# Table of band gaps for crystals that contain bismuth

Below are calculated band gaps for 10 crystals that contain bismuth. Method: RPBE, program: VASP 6.6.1. Structures: relaxed earlier with PBEsol, then used as they were. Mean atomic mass comes from the formula alone, not from the calculations.

```
crystal       structure  band gap (eV)  mean atomic mass (u)
AlBiO3              R3c           2.97                  56.8
LaAl2BiO6      P4_2/mcm           2.94                  49.8
K2BiSbTe4          C2/m           0.93                 114.9
Na2BiSbTe4         C2/m           0.87                 110.9
BaNaBi            P-62m           0.46                 123.1
AgPtRhBi          F-43m           0.00                 153.7
LiPtRhBi          F-43m           0.00                 128.5
CdPtRhBi          F-43m           0.00                 154.8
Bi2TeO2          I4/mmm           0.00                 115.5
GaBi        zinc blende           0.00                 139.4
```

Averaged over the 3 crystals that contain oxygen, the band gap is 1.97 eV. For the rest it is 0.32 eV. As a rule, though with exceptions, the band gap is smaller where the mean atomic mass is higher. Compare AlBiO3 and LaAl2BiO6: AlBiO3 has a mean atomic mass of 56.8 u and LaAl2BiO6 one of 49.8 u, so AlBiO3 has the higher mean atomic mass. Its band gap is larger, though: 2.97 eV for AlBiO3, 2.94 eV for LaAl2BiO6. Keep in mind that RPBE usually gives band gaps below the measured ones.